Here are 7 crystals of space group P6_3/mmc with their band gaps, calculated with r2SCAN using GPAW 26.7.0. Before these calculations, I relaxed the structures with rev-vdW-DF2. Keep in mind that the mean atomic mass comes from the formula, not from the calculations.

```
crystal  mean atomic mass (u)  band gap (eV)
GaP                     50.35            0.8
SnTe                   123.16            0.5
HfS2                    80.87            0.4
SnC                     65.36            0.2
C                       12.01            0.0
MnTe2                  103.38            0.0
VTe2                   102.05            0.0
```

No clear link shows up between the band gap and the mean atomic mass in this set.